Listed in the table are the band gap on the k-point mesh and maximum atomic spin moment of 12 crystals of four elements, computed with r2SCAN using the VASP code. The structures themselves come from an earlier relaxation with PBE+U, not from the method used for the properties. Zero stands for any gap under 0.1 eV. The mean atomic mass in the table is not a calculated result. It follows directly from the chemical formula.

| crystal | structure | mean atomic mass (u) | gap on the k-point mesh (eV) | max. spin moment of an atom (μB) |
|---|---|---|---|---|
| NaMnS2O8 | P321 | 22.50 | 0.00 | 4.12 |
| KMnSiO4 | P1 | 26.59 | 0.90 | 3.65 |
| LiNiCu2F7 | C2/c | 29.61 | 1.38 | 1.75 |
| SrMn4Cr3O12 | Im-3 | 32.77 | 0.00 | 3.58 |
| Ca3InCoO6 | R-3c | 35.45 | 2.25 | 0.00 |
| V3Ga2InO9 | P2_1 | 36.74 | 0.11 | 1.90 |
| CsCrCoF6 | C2/m | 39.76 | 1.39 | 2.88 |
| MnCdGeO5 | C2/c | 40.00 | 1.09 | 2.91 |
| CrReO3F2 | P2_1/m | 46.31 | 0.00 | 3.61 |
| Cs3Fe2CoF9 | P6_3/mmc | 49.36 | 0.00 | 3.75 |
| CoPb2TeO6 | P2_1/c | 69.69 | 1.53 | 2.68 |
| MnPtPbO4 | Pbam | 74.46 | 0.89 | 4.49 |

If you sort the table by maximum atomic spin moment, you will find that a larger maximum atomic spin moment generally means a smaller band gap on the k-point mesh. Look at MnPtPbO4 and SrMn4Cr3O12 to see that the rule is not strict: MnPtPbO4 has a larger maximum atomic spin moment (4.49 μB against 3.58 μB), but a larger band gap on the k-point mesh (0.89 eV against 0.00 eV). It helps to split the table in two. Of the crystals, 4 contain cobalt, and their mean band gap on the k-point mesh is 1.29 eV, whereas the other crystals have a mean of 0.55 eV.